### Volumes per atom of crystals that contain magnesium from calculation

For 10 crystals that contain magnesium, the volumes per atom were calculated with LDA using VASP and are given below. The mean atomic mass is not a calculated result but follows directly from the formula.

| crystal | structure | volume per atom (Å³) | mean atomic mass (u) |
|---|---|---|---|
| Mg2ZnO3 | P-3m1 | 9.1 | 27.00 |
| MgZrF6 | Fm-3m | 15.2 | 28.69 |
| CaMg2Bi2 | P-3m1 | 28.3 | 101.33 |
| Mg5Al3 | R-3m | 19.1 | 25.31 |
| MgI2 | CdI2 type | 32.1 | 92.70 |
| CaMg | P-3m1 | 29.9 | 32.19 |
| MgO | NiAs type | 9.0 | 20.15 |
| LiMg | Cmmm | 19.6 | 15.62 |
| SrMg3 | P-6m2 | 27.8 | 40.13 |
| MgTe | zinc blende | 32.3 | 75.95 |

The largest volume per atom belongs to MgTe (32.3 Å³). The smallest belongs to MgO (9.0 Å³). In general, the volume per atom is larger where the mean atomic mass is higher.

Mg2ZnO3 and LiMg run against this tendency. The mean atomic mass is 27.00 u for Mg2ZnO3 and 15.62 u for LiMg, but the volume per atom of Mg2ZnO3, 9.1 Å³, is smaller than that of LiMg, 19.6 Å³. CaMg2Bi2 is also an exception: its mean atomic mass is higher than that of MgTe (101.33 u against 75.95 u), yet its volume per atom is smaller (28.3 Å³ against 32.3 Å³).